# Calculated elastic constant C33 and minimum direct gap of crystals that contain oxygen

For 18 crystals that contain oxygen, the elastic constant C33 and minimum direct gap given here were calculated with rev-vdW-DF2, using VASP. No calculation enters the mean atomic mass, which is determined by the formula of each crystal.

```
crystal,structure,C33 (GPa),minimum direct gap (eV),mean atomic mass (u)
LiPO3,R3m,16,3.29,17.18
Ge3SnO6,R3,23,3.18,43.26
SnPbO2,P4/nmm,24,1.67,89.48
SnPbO2,P4mm,29,1.89,89.48
HO,P4_12_12,30,4.25,8.50
AgPO3,R3m,32,1.50,37.37
SnO,P4/nmm,33,2.04,67.35
ZrSO,P3m1,35,2.10,46.43
Si3SnO6,R3,38,1.92,29.90
GePbO2,P4mm,41,1.90,77.96
PdO2,CdI2 type,43,1.34,46.14
PbTiO3,P4mm,52,2.21,60.61
WMoO4,P-6m2,54,1.28,57.30
WO2,R3m,55,1.50,71.95
AlBCO,P3m1,56,1.77,16.45
Zn3H4O5,P-3m1,80,1.75,23.35
InPO3,R3m,194,1.10,38.76
ZnO,P4_2/mnm,223,0.76,40.69
```

With 223 GPa, ZnO shows the highest elastic constant C33 of the set, while LiPO3, with 16 GPa, shows the lowest. For most pairs of crystals in the table, the one with the higher elastic constant C33 has the smaller minimum direct gap. One departure from this pattern concerns PbTiO3 and SnPbO2 (P4/nmm). The elastic constant C33 of PbTiO3 is higher (52 GPa against 24 GPa), while its minimum direct gap is larger (2.21 eV against 1.67 eV).